# Minimum direct gaps of crystals of two elements: calculated values

Calculations with PBE in Quantum ESPRESSO 7.5 provided the minimum direct gaps of the 14 crystals of two elements collected in the following table. Prior to these calculations, the structures were relaxed with r2SCAN. Unlike the other quantities, the mean atomic mass is determined by the formula alone and was not calculated.

```
crystal,structure,minimum direct gap (eV),mean atomic mass (u)
SiC5,P3m1,3.4,14.7
CaF2,Pnma,7.8,26.0
CrSi2,P6_222,0.5,36.1
Nb2O5,C2/m,2.9,38.0
Na3Sb,P6_3/mmc,0.5,47.7
ZnS,P6_3mc,2.2,48.7
WO3,P4/ncc,1.2,58.0
WO3,P4/nmm,0.7,58.0
Sn3N4,Fd-3m,0.5,58.9
HfO2,Pca2_1,4.8,70.2
HfO2,fluorite,4.0,70.2
Hf3N4,I-43d,1.0,84.5
PbCl2,Pnma,4.0,92.7
PbS,rock salt,0.4,119.6
```

The largest minimum direct gap in the table belongs to CaF2, with 7.8 eV. The smallest minimum direct gap is that of PbS, with 0.4 eV. Within this table, the mean atomic mass and the minimum direct gap show no clear relation to each other.